This entry records the density of states near the Fermi level and work function of 16 films that contain tantalum. The values came from PBE calculations run in CP2K. Before these runs, the structures had been relaxed using PBEsol.

| crystal | crystal structure | film | DOS within 0.2 eV of the Fermi level (states/eV per atom) | work function (eV) |
|---|---|---|---|---|
| TaNb2C3(001) | I4/mmm | 13.4 Å | 0.30 | 3.52 |
| TaWSi4(010) | Cmmm | 16.0 Å | 0.36 | 4.37 |
| TaP(11-20) | WC type | 13.1 Å | 0.41 | 4.20 |
| TaNbN2(10-10) | P-3m1 | 7.5 Å | 0.46 | 4.35 |
| HfTaSi2(11-20) | R-3m | 7.3 Å | 0.52 | 4.52 |
| TaNb2N3(010) | Cm | 8.8 Å | 0.52 | 4.24 |
| TaMo3N4(10-10) | – | 7 Å, N at the surface | 0.56 | 4.59 |
| Ta5Ga9Cd6(100) | – | 10 Å, Cd at the surface | 0.60 | 4.30 |
| Ta2AsP(100) | Imm2 | 5.0 Å | 0.69 | 4.77 |
| TiTaC(11-20) | – | 9 Å, Ta at the surface | 0.76 | 3.36 |
| TiTaRu2(110) | P4/mmm | 6.5 Å | 0.78 | 4.66 |
| TaWC(11-20) | P3m1 | 4.6 Å | 0.79 | 3.80 |
| TaCu(10-10) | R-3m | 4.8 Å | 0.88 | 4.26 |
| TaRe2(110) | I4/mmm | 6.7 Å | 0.93 | 4.79 |
| TaGe2(0001) | P6_222 | 6.7 Å | 0.94 | 4.51 |
| Ta6Mo(001) | C2/m | 21.7 Å | 1.07 | 3.83 |

In this table, knowing the work function of a crystal said little about its density of states near the Fermi level. The work function of TaNb2N3(010) (4.24 eV) was close to that of TaCu(10-10) (4.26 eV). Their density of states near the Fermi level still differed clearly, at 0.52 states/eV per atom against 0.88 states/eV per atom. At the top of the range for work function stood TaRe2(110) with 4.79 eV, and at the bottom stood TiTaC(11-20) with 3.36 eV.